All values in the table come from PET-OMat-S calculations in UPET, and they cover the volume per atom, lattice parameter b and lattice parameter c of 12 crystals of space group C222 that contain oxygen.

```
crystal,volume per atom (Å³),b (Å),c (Å)
TiSi2O6,16.0,9.505,5.86
Si2SnO6,16.5,9.591,5.91
Ti3VO8,11.7,9.699,5.38
HfV3O8,12.1,9.821,5.44
HfSi2O6,17.2,9.908,6.01
HfTi2VO8,12.3,9.929,5.45
ZrSi2O6,17.4,9.991,6.06
ZrTi3O8,12.4,10.018,5.46
Hf2GeO6,22.2,10.095,6.53
Ti3SnO8,12.4,10.113,5.43
Hf2NbMoO8,14.1,10.398,5.70
Zr2HfTiO8,13.8,10.503,5.61
```

Looking at volume per atom, Hf2GeO6 comes out highest at 22.2 Å³ and Ti3VO8 lowest at 11.7 Å³. On the whole, the lattice parameter c rises with the volume per atom in this table. Ti3SnO8 and HfTi2VO8 go the other way. The volume per atom is 12.4 Å³ for Ti3SnO8 and 12.3 Å³ for HfTi2VO8, so larger for Ti3SnO8, but the lattice parameter c of Ti3SnO8 is smaller, 5.43 Å against 5.45 Å. Down the group, the volume per atom shows no steady trend: TiSi2O6 16.0 Å³, ZrSi2O6 17.4 Å³, HfSi2O6 17.2 Å³.